For 10 crystals of space group Amm2, maximum zone-centre phonon frequency without LO shift, volume per atom, static permittivity and electronic permittivity as calculated with PBE using VASP.

| crystal | max. phonon at Γ, no LO shift (cm⁻¹) | volume per atom (Å³) | static relative permittivity | electronic relative permittivity |
|---|---|---|---|---|
| SiPN3 | 1105.21 | 11.019 | 8.92 | 4.34 |
| CsNbO3 | 851.39 | 19.339 | 7.77 | 3.40 |
| CaTi2PbO6 | 792.96 | 13.263 | 25.41 | 5.47 |
| SrCaTi2O6 | 779.51 | 12.017 | 65.27 | 5.44 |
| Sr2HfTiO6 | 750.33 | 13.422 | 62.23 | 4.79 |
| NbInPb2O6 | 724.32 | 15.124 | 30.78 | 5.62 |
| Sr2TiPbO6 | 693.21 | 14.467 | 48.31 | 5.45 |
| Al2Ga2AsP3 | 422.46 | 21.522 | 12.15 | 9.87 |
| Al3InP4 | 421.35 | 22.123 | 11.24 | 8.76 |
| Al4As3P | 389.82 | 22.836 | 11.26 | 9.16 |

Maximum zone-centre phonon frequency without LO shift ranges from 389.82 cm⁻¹ for Al4As3P to 1105.21 cm⁻¹ for SiPN3. Maximum zone-centre phonon frequency without LO shift tends to fall as electronic permittivity rises in this table. Against the trend, CaTi2PbO6 has a higher electronic permittivity than Sr2HfTiO6, 5.47 against 4.79, while its maximum zone-centre phonon frequency without LO shift of 792.96 cm⁻¹ is higher than the 750.33 cm⁻¹ of Sr2HfTiO6.